# Calculated values of work function and density of states near the Fermi level for films that contain tantalum

This brief records the work function and density of states near the Fermi level calculated for 10 films that contain tantalum. All values came from PBEsol calculations run in VASP. All structures were taken from prior relaxations with PBE.

| crystal | crystal structure | film | work function (eV) | DOS within 0.2 eV of the Fermi level (states/eV per atom) |
|---|---|---|---|---|
| TaC(001) | – | 13 Å, Ta at the surface | 3.76 | 0.3 |
| Ta2AsP(010) | Imm2 | 5.1 Å | 4.58 | 0.8 |
| Ta4Mo2SiC5(100) | – | 10 Å, Mo at the surface | 4.42 | 0.4 |
| Ti2TaC3(010) | Immm | 8.8 Å | 4.06 | 0.2 |
| HfTa2NbO8(010) | Imm2 | 10.5 Å | 3.46 | 0.4 |
| TaMoN2(10-10) | P-3m1 | 7.5 Å | 4.46 | 0.5 |
| TiTaAl4(010) | Amm2 | 7.9 Å | 4.40 | 0.5 |
| Ta3Si3GeSn2(001) | – | 13 Å, Sn at the surface | 4.23 | 0.6 |
| ZrTaCN(11-20) | R3m | 9.6 Å | 3.39 | 0.3 |
| TaNbAsP(010) | Imm2 | 8.5 Å | 4.68 | 0.7 |

The work function mostly rose with the density of states near the Fermi level across the table. HfTa2NbO8(010) (density of states near the Fermi level 0.4 states/eV per atom, work function 3.46 eV) and Ti2TaC3(010) (density of states near the Fermi level 0.2 states/eV per atom, work function 4.06 eV) did not fit: the crystal with the higher density of states near the Fermi level had the smaller work function. Averaged over the 4 crystals that contain carbon, the density of states near the Fermi level was 0.3 states/eV per atom, against 0.6 states/eV per atom for the rest.